For 6 crystals of space group P-3m1 that contain phosphorus, the lattice parameter c and band gap below were computed with PBE+D3(BJ) using CP2K 2026.2.

| crystal | c (Å) | band gap (eV) |
|---|---|---|
| Ca2PF | 6.614 | 0.4 |
| BaMg2P2 | 7.529 | 1.4 |
| CaCd2P2 | 6.946 | 0.9 |
| SnP | 6.860 | 0.0 |
| BaCd2P2 | 7.527 | 0.7 |
| SrZn2P2 | 7.022 | 0.8 |

At the extremes of lattice parameter c stand BaMg2P2 with 7.529 Å and Ca2PF with 6.614 Å. Where the band gap is larger, the lattice parameter c tends to be larger too. The trend fails for CaCd2P2 against BaCd2P2. With the larger band gap (0.9 eV against 0.7 eV), CaCd2P2 has the smaller lattice parameter c (6.946 Å against 7.527 Å).